The table lists the minimum direct gaps of 6 crystals that contain fluorine, calculated with PBE+rVV10L in VASP. Before these calculations, all structures had been relaxed with PBE+D3(BJ). Unlike the other columns, the mean atomic mass comes directly from the formula, not from the calculations.

```
crystal,structure,mean atomic mass (u),minimum direct gap (eV)
LuCuCl2F2,P4mm,58,1.730
ZnSnF6,Pm,37,1.788
KYI2F2,R3m,70,0.676
LiYI2F2,R3m,65,1.584
YAgI2F2,R3m,81,0.874
NaYI2F2,R3m,67,0.692
```

As a tendency, mean atomic mass and minimum direct gap move in opposite directions across these crystals. The tendency does not hold for YAgI2F2 and KYI2F2. With 81 u against 70 u, YAgI2F2 leads in mean atomic mass, while its minimum direct gap of 0.874 eV is larger than the 0.676 eV of KYI2F2. Down one group, with everything else unchanged, the minimum direct gap falls throughout: LiYI2F2 1.584 eV, NaYI2F2 0.692 eV, KYI2F2 0.676 eV. The minimum direct gap ranges from 0.676 eV for KYI2F2 to 1.788 eV for ZnSnF6. It is not clear from calculations of this kind whether all of these crystals can be made. Some are known only on paper.